**Calculated band gap, shear modulus, mean nearest-neighbour distance and bulk modulus of crystals of space group Pnma**

Calculated values of the band gap, shear modulus, mean nearest-neighbour distance and bulk modulus for 10 crystals of space group Pnma are summarized below. The calculations used PBE as implemented in VASP 6.6.1.

```json
[
  {"crystal": "LaSeBr", "band gap (eV)": 1.6, "shear modulus (GPa)": 17.0, "mean nearest-neighbour distance (Å)": 3.0454, "bulk modulus (GPa)": 36},
  {"crystal": "MgAgP", "band gap (eV)": 0.0, "shear modulus (GPa)": 17.3, "mean nearest-neighbour distance (Å)": 2.5752, "bulk modulus (GPa)": 78},
  {"crystal": "LiMgP", "band gap (eV)": 0.6, "shear modulus (GPa)": 38.9, "mean nearest-neighbour distance (Å)": 2.5494, "bulk modulus (GPa)": 58},
  {"crystal": "MgCuP", "band gap (eV)": 0.0, "shear modulus (GPa)": 48.0, "mean nearest-neighbour distance (Å)": 2.4703, "bulk modulus (GPa)": 94},
  {"crystal": "PtSi", "band gap (eV)": 0.0, "shear modulus (GPa)": 69.0, "mean nearest-neighbour distance (Å)": 2.4373, "bulk modulus (GPa)": 173},
  {"crystal": "CoMoSi", "band gap (eV)": 0.0, "shear modulus (GPa)": 114.4, "mean nearest-neighbour distance (Å)": 2.3543, "bulk modulus (GPa)": 243},
  {"crystal": "Mg3PN", "band gap (eV)": 1.6, "shear modulus (GPa)": 68.2, "mean nearest-neighbour distance (Å)": 2.2275, "bulk modulus (GPa)": 89},
  {"crystal": "CoReP", "band gap (eV)": 0.0, "shear modulus (GPa)": 105.2, "mean nearest-neighbour distance (Å)": 2.2211, "bulk modulus (GPa)": 277},
  {"crystal": "YCoO3", "band gap (eV)": 0.3, "shear modulus (GPa)": 93.0, "mean nearest-neighbour distance (Å)": 2.0044, "bulk modulus (GPa)": 196},
  {"crystal": "Li3NO4", "band gap (eV)": 5.4, "shear modulus (GPa)": 39.5, "mean nearest-neighbour distance (Å)": 1.5807, "bulk modulus (GPa)": 75}
]
```

Among these crystals, CoMoSi has the highest shear modulus, 114.4 GPa, and LaSeBr the lowest, 17.0 GPa. As a rule, though not without exceptions, the crystals with the higher bulk moduli also show the higher shear moduli. Compared with LiMgP, MgAgP has a higher bulk modulus (78 GPa versus 58 GPa) but a shear modulus that is lower (17.3 GPa versus 38.9 GPa), contrary to the general tendency. The 3 crystals that contain cobalt have a mean shear modulus of 104.2 GPa, the others one of 42.6 GPa. With PBE, calculated band gaps usually fall below the measured values.